# Films with (10-10) faces that contain selenium and their electron affinity, band gap and ionisation energy

Here we collect 7 films with (10-10) faces that contain selenium. For each one the table gives the electron affinity, band gap and ionisation energy, calculated with PBE using VASP. We did not relax the structures with the same method. They had already been relaxed with PBEsol.

```
crystal           crystal structure                     film  electron affinity (eV)  band gap (eV)  ionisation energy (eV)
Pb4SeS3(10-10)                 R-3m                    6.1 Å                   4.116           0.43                     4.5
Pb3Te2Se(10-10)               P-3m1                   15.5 Å                   3.945           0.56                     4.5
Sn3Se2S(10-10)                P-3m1                    7.2 Å                   4.254           0.67                     4.9
Zn3TeSe2(10-10)                   –  10 Å, Te at the surface                   3.635           1.16                     4.8
Al6SeC3S2(10-10)               P31m                   15.5 Å                   3.172           1.50                     4.7
CdSe(10-10)                wurtzite                    3.7 Å                   3.780           1.75                     5.5
ZnSe(10-10)                wurtzite                    3.4 Å                   3.344           2.31                     5.7
```

On the whole, a larger band gap goes with a smaller electron affinity in this table. Expect some exceptions. The tendency does not hold for Sn3Se2S(10-10) and Pb4SeS3(10-10). The band gap of Sn3Se2S(10-10) is 0.67 eV and that of Pb4SeS3(10-10) is 0.43 eV, but the electron affinity of Sn3Se2S(10-10) (4.254 eV) is larger than that of Pb4SeS3(10-10) (4.116 eV). Among these crystals, Sn3Se2S(10-10) has the largest electron affinity (4.254 eV) and Al6SeC3S2(10-10) the smallest (3.172 eV).